## Volume per atom and transverse speed of sound of crystals that contain nickel

For 9 crystals that contain nickel I computed volume per atom and transverse speed of sound at the PET-OMat-S level in UPET. The table gives the values. The mean atomic mass is given by the formula and was not part of the calculations.

```
crystal     structure  volume per atom (Å³)  transverse speed of sound (km/s)  mean atomic mass (u)
VNi3Si3Ge          Pm                  13.0                              2.89                 47.99
Fe3Ni           Fm-3m                  11.5                              2.74                 56.56
NiCu2Sn          Pmmn                  13.8                              2.10                 76.12
Ni3Ru            R-3m                  11.7                              3.22                 69.29
Al6Co2Ni        P-31m                  13.7                              3.23                 37.61
Ni6MoSn          Pmm2                  12.3                              2.70                 70.85
CoNiF4           Cmmm                  11.8                              2.98                 32.27
FeNi3O4         Pm-3m                   9.7                              3.45                 36.99
TiNi2RuSi8       P2/m                  14.6                              3.41                 40.92
```

The mean atomic mass and the transverse speed of sound tend to move in opposite directions: a higher mean atomic mass usually comes with a lower transverse speed of sound. This does not hold for TiNi2RuSi8 and CoNiF4. Although TiNi2RuSi8 has the higher mean atomic mass (40.92 u against 32.27 u), its transverse speed of sound of 3.41 km/s is higher than that of CoNiF4, 2.98 km/s. I find the highest transverse speed of sound for FeNi3O4 (3.45 km/s) and the lowest for NiCu2Sn (2.10 km/s).